# Results for point defects in crystals that contain silicon: gap between filled and empty levels and maximum atomic spin moment

For 12 point defects in crystals that contain silicon, the gap between filled and empty levels and maximum atomic spin moment were calculated with PW91 using SIESTA 5.4.2, and the results are given below. These calculations started from structures that had already been relaxed with PBEsol.

| crystal | crystal structure | defect | gap between filled and empty levels (eV) | max. spin moment of an atom (μB) |
|---|---|---|---|---|
| ZrHfSi2O8 | I-4 | N-doped, cell of 24 atoms | 1.1 | 0.64 |
| SiO2 | Ima2 | 4.17% N | 0.9 | 0.70 |
| Si2GeN4 | Cc | C-doped, cell of 28 atoms | 0.9 | 0.50 |
| LiSiBO4 | I-4 | Si vacancy, cell of 34 atoms | 0.5 | 0.82 |
| Si3N4 | P31c | middle pair of C dopants, cell of 28 atoms | 0.4 | 0.59 |
| SiGe2Sn3N8 | Pm | 6.25% C | 0.3 | 0.56 |
| Si3Ge3N8 | Pm | 6.25% O | 0.2 | 0.39 |
| TiSi3O8 | Immm | As-doped, cell of 36 atoms | 0.1 | 0.63 |
| SiSn | zinc blende | Sn vacancy, cell of 31 atoms | 0.0 | 0.00 |
| Ge2SiN4 | Cc | Ge vacancy (site 1 of 2), cell of 27 atoms | 0.0 | 0.65 |
| Si5GeN8 | Pm | Si vacancy (site 4 of 5), cell of 27 atoms | 0.0 | 0.84 |
| Si2GeSnO8 | Cmmm | Bi-doped, cell of 48 atoms | 0.0 | 0.18 |

Although N-doped ZrHfSi2O8 and As-doped TiSi3O8 were nearly matched in maximum atomic spin moment (0.64 μB against 0.63 μB), the gap between filled and empty levels came out at 1.1 eV for N-doped ZrHfSi2O8 and 0.1 eV for As-doped TiSi3O8. Comparing maximum atomic spin moment with gap between filled and empty levels for these crystals gave no clear tendency in either direction. Of the entries, 3 contain tin. Their mean gap between filled and empty levels was 0.1 eV, compared with 0.5 eV for the others.